For 6 crystals of space group P4/mmm that contain platinum, the density and lattice parameter c were calculated with vdW-DF-C09. The calculations were performed with SIESTA 5.4.2, and the results are collected in the table.

```
crystal	density (g/cm³)	c (Å)
PdPt	16.88	3.9169
ZnNiPt2	15.88	3.5510
Al2Pt	7.73	3.0222
InCuPt2	15.34	3.8061
PtRu	17.27	3.8849
CoPt	16.23	3.6713
```

Where the density is higher, the lattice parameter c is mostly larger too. Counter to this tendency, the lattice parameter c of ZnNiPt2 (3.5510 Å) is smaller than that of InCuPt2 (3.8061 Å), even though the density of ZnNiPt2 is higher (15.88 g/cm³ vs 15.34 g/cm³).